The values in this table are calculated density, elastic constant C44 and Young's modulus for 10 crystals of space group I4_1md, obtained with MACE-MPA-0 as implemented in MACE.

```json
[
  {"crystal": "TiS", "density (g/cm³)": 4.48, "C44 (GPa)": 78, "Young's modulus (GPa)": 207.2},
  {"crystal": "LaTiSi", "density (g/cm³)": 4.97, "C44 (GPa)": 28, "Young's modulus (GPa)": 63.0},
  {"crystal": "NbS", "density (g/cm³)": 6.68, "C44 (GPa)": 72, "Young's modulus (GPa)": 238.6},
  {"crystal": "TiMoN", "density (g/cm³)": 7.19, "C44 (GPa)": 100, "Young's modulus (GPa)": 246.3},
  {"crystal": "VMoB2", "density (g/cm³)": 7.21, "C44 (GPa)": 192, "Young's modulus (GPa)": 477.0},
  {"crystal": "MnMoB2", "density (g/cm³)": 7.63, "C44 (GPa)": 186, "Young's modulus (GPa)": 409.9},
  {"crystal": "NbN", "density (g/cm³)": 8.07, "C44 (GPa)": 158, "Young's modulus (GPa)": 421.2},
  {"crystal": "MoAs", "density (g/cm³)": 8.92, "C44 (GPa)": 86, "Young's modulus (GPa)": 221.7},
  {"crystal": "ReMoB2", "density (g/cm³)": 12.36, "C44 (GPa)": 201, "Young's modulus (GPa)": 418.0},
  {"crystal": "WAs", "density (g/cm³)": 13.40, "C44 (GPa)": 77, "Young's modulus (GPa)": 225.9}
]
```

At 201 GPa, the elastic constant C44 of ReMoB2 is the highest in the table. The lowest is that of LaTiSi, at 28 GPa. Where the elastic constant C44 is higher, the Young's modulus is mostly higher too. TiS and NbS go against this tendency. The elastic constant C44 of TiS is higher (78 GPa against 72 GPa), yet its Young's modulus is lower: 207.2 GPa against 238.6 GPa. Splitting the table gives a mean elastic constant C44 of 193 GPa for the 3 crystals that contain boron and 86 GPa for all others.